For 9 selenium vacancies we now have outward shift of the neighbours and maximum shift of a host atom, calculated at the PBE+D3(BJ) level in the unnamed plane-wave code. They are all in the table.

| crystal | crystal structure | defect | mean outward shift of neighbours (Å) | max. shift of a host atom (Å) |
|---|---|---|---|---|
| ZrHfTe2Se2 | P3m1 | Se vacancy (next to 3 Zr), cell of 23 atoms | 0.06 | 0.062 |
| HfTaTeSe3 | Pm | Se vacancy (site 4 of 6), cell of 23 atoms | -0.06 | 0.099 |
| Mo2TeSe2S | P3m1 | Se vacancy (site 2 of 2), cell of 23 atoms | -0.02 | 0.039 |
| Al3Ga5Se8 | P3m1 | Se vacancy (site 6 of 8), cell of 47 atoms | -0.38 | 0.381 |
| Ga2In2Se3S | P3m1 | Se vacancy (site 1 of 3), +1% biaxial strain in the (0001) plane, cell of 31 atoms | -0.27 | 0.279 |
| AuSe | C2/m | Se vacancy, cell of 35 atoms | -0.66 | 1.708 |
| NbWSeS3 | P3m1 | Se vacancy, cell of 23 atoms | 0.12 | 0.269 |
| HfSn2Se2S4 | P3m1 | Se vacancy (next to 3 Hf), cell of 35 atoms | 0.07 | 0.066 |
| NbWSe2S2 | P3m1 | Se vacancy (next to 3 W), cell of 23 atoms | -0.06 | 0.066 |

The outward shift of the neighbours runs from -0.66 Å for the Se vacancy in AuSe up to 0.12 Å for the Se vacancy in NbWSeS3. On the whole, crystals with a larger outward shift of the neighbours have a smaller maximum shift of a host atom, though not every pair follows this. The Se vacancy in NbWSeS3 and the Se vacancy in Mo2TeSe2S don't fit this. The outward shift of the neighbours of the Se vacancy in NbWSeS3 is larger (0.12 Å vs. -0.02 Å), but its maximum shift of a host atom of 0.269 Å is larger than the 0.039 Å of the Se vacancy in Mo2TeSe2S. Mean outward shift of the neighbours: 0.02 Å for the 3 crystals that contain hafnium, -0.21 Å for all others.